The surface energy and mean nearest-neighbour distance of 8 films with (11-20) faces were computed in UPET at the PET-MAD-S 1.6 level and are listed here.

| crystal | crystal structure | film | surface energy (J/m²) | mean nearest-neighbour distance (Å) |
|---|---|---|---|---|
| LiNbO3(11-20) | R3c | 7.8 Å | 1.302 | 1.87 |
| GaBP2(11-20) | P3m1 | 7.0 Å | 0.701 | 2.03 |
| SiC(11-20) | P3m1 | 6.2 Å | 2.830 | 1.70 |
| WMoN(11-20) | R3m | 7.2 Å | 3.348 | 2.05 |
| CaAlSi(11-20) | P-6m2 | 4.2 Å | 1.088 | 2.64 |
| Li4MgHg2Ge(11-20) | R3m | 4.6 Å | 0.611 | 2.72 |
| Ge2SnTe2Se(11-20) | P3m1 | 6.3 Å | 0.431 | 2.66 |
| MoSiC2(11-20) | P6_3mc | 6.2 Å | 1.957 | 1.87 |

The mean nearest-neighbour distance ranges from 1.70 Å for SiC(11-20) to 2.72 Å for Li4MgHg2Ge(11-20). In most pairs, the crystal with the higher surface energy has the smaller mean nearest-neighbour distance. Compare WMoN(11-20) with LiNbO3(11-20): the surface energy is 3.348 J/m² against 1.302 J/m², while the mean nearest-neighbour distance is 2.05 Å against 1.87 Å, so WMoN(11-20) has the larger mean nearest-neighbour distance despite the higher surface energy.